# Crystals that contain cadmium and their calculated volume per atom and formation energy

The entries in the table are the volume per atom and formation energy of 20 crystals that contain cadmium, computed with rev-vdW-DF2 in VASP 6.6.1.

| crystal | structure | volume per atom (Å³) | formation energy (eV/atom) |
|---|---|---|---|
| Ga2CdSnO6 | P-3m1 | 12.4 | -1.6681 |
| CdPtGe2O4 | Cm | 13.4 | -0.8993 |
| In2CdSnO6 | P-3m1 | 13.7 | -1.4848 |
| CdGeO2 | P4mm | 14.4 | -0.9684 |
| Ba2CdOsO6 | Fm-3m | 14.6 | -2.0365 |
| CdGe2SnO4 | P4mm | 15.2 | -1.0739 |
| Mg2CdPbO4 | P4mm | 15.3 | -1.7082 |
| ZnCdPbO3 | P4mm | 16.4 | -1.0383 |
| ZnCdPb2O4 | P4mm | 16.5 | -1.1305 |
| CdPbO2 | P4/nmm | 17.3 | -1.0697 |
| CdGeCS | Pmm2 | 18.1 | 0.2571 |
| CdSe | rock salt | 23.2 | -0.4859 |
| Cd2TeSe | R-3m | 25.6 | -0.3658 |
| Cd3SnTe2Se2 | P4mm | 26.6 | -0.3745 |
| CdGeSe2 | R3m | 28.0 | -0.1893 |
| CdGe2SnTe5 | P3m1 | 28.7 | -0.1341 |
| MgCdSe2 | P4mm | 29.0 | -0.4731 |
| CdSnS2 | P-6m2 | 30.5 | -0.3553 |
| CdMoCl6 | R-3m | 31.8 | -0.9745 |
| Cd3HgTe4 | R3m | 35.5 | -0.3014 |

- If the crystals are compared in pairs, the one with the larger volume per atom mostly has the higher formation energy too.
- The trend does not hold for CdMoCl6 and CdGeCS. With 31.8 Å³, CdMoCl6 has the larger volume per atom (against 18.1 Å³ for CdGeCS), but its formation energy is lower: -0.9745 eV/atom against 0.2571 eV/atom.
- Of the crystals listed, Cd3HgTe4 has the largest volume per atom, 35.5 Å³, and Ga2CdSnO6 the smallest, 12.4 Å³.
- With 14.4 Å³ and 14.6 Å³, CdGeO2 and Ba2CdOsO6 are close in volume per atom, yet their formation energy is -0.9684 eV/atom and -2.0365 eV/atom respectively.
- Taking the 10 crystals that contain oxygen as one group and the rest as another, the mean volume per atom comes to 14.9 Å³ and 27.7 Å³.